This table gives density of states near the Fermi level, change in volume per atom and distance to the site's neighbours for 6 point defects in crystals that contain indium. They were computed in SIESTA at the LDA level.

```
crystal,crystal structure,defect,DOS within 0.4 eV of the Fermi level (states/eV per atom),change in volume (%),mean distance to neighbours (Å)
GaInSbP,P3m1,25% Si,0.160,-0.95,2.4529
GaIn2BiP2,P3m1,"12.5% Se, −1% biaxial strain in the (0001) plane",0.174,1.34,2.6717
In4Ag3,Amm2,6.25% Cd,0.321,-0.89,3.0185
InBi,P4/nmm,6.25% Ge,0.349,-0.34,3.4203
In2Au2BiSb,P-4m2,25% Sn,0.406,0.83,2.8314
NbInTe2Se2,P2/m,12.5% I,0.434,1.83,3.0129
```

A higher density of states near the Fermi level is, as a rule, accompanied by a larger change in volume per atom. InBi with 6.25% Ge departs from this pattern relative to GaIn2BiP2 with 12.5% Se. Its density of states near the Fermi level is higher, 0.349 states/eV per atom against 0.174 states/eV per atom, while its change in volume per atom is smaller, -0.34 % against 1.34 %.